## Table of density of states near the Fermi level, change in volume per atom and distance to the site's neighbours for palladium-doped crystals

Listed here are the density of states near the Fermi level, change in volume per atom and distance to the site's neighbours of 10 palladium-doped crystals. Each value was computed with PBEsol in the unnamed plane-wave code.

| crystal | crystal structure | defect | DOS within 0.4 eV of the Fermi level (states/eV per atom) | change in volume (%) | mean distance to neighbours (Å) |
|---|---|---|---|---|---|
| W | bcc | Pd-doped, cell of 32 atoms | 0.5 | -0.100 | 2.7602 |
| PtSi | Pnma | Pd-doped, cell of 32 atoms | 0.2 | -0.141 | 2.6546 |
| TiCo2 | cubic Laves | Pd-doped, cell of 24 atoms | 1.4 | 2.162 | 2.4181 |
| Al6NiPt3 | P3m1 | Pd-doped, cell of 30 atoms | 0.2 | -0.065 | 2.6832 |
| Cu3Au | Cu3Au type | Pd-doped, cell of 32 atoms | 0.3 | -0.672 | 2.6001 |
| Co | hcp | Pd-doped, cell of 36 atoms | 1.0 | 1.362 | 2.5034 |
| InNi3 | Cu3Au type | Pd-doped, cell of 32 atoms | 1.1 | 1.199 | 2.6616 |
| AlRu | CsCl type | Pd-doped, cell of 32 atoms | 0.8 | 0.579 | 2.5929 |
| FeNi | P4/mmm | Pd-doped, cell of 32 atoms | 0.8 | 1.482 | 2.5388 |
| RuO2 | P4_2/mnm | Pd-doped, cell of 24 atoms | 0.6 | 0.721 | 2.0412 |

A larger change in volume per atom goes with a higher density of states near the Fermi level in most cases here. Pd-doped FeNi and Pd-doped InNi3 go against this. The change in volume per atom of Pd-doped FeNi is larger, 1.482 % against 1.199 %. Yet its density of states near the Fermi level is lower, 0.8 states/eV per atom against 1.1 states/eV per atom.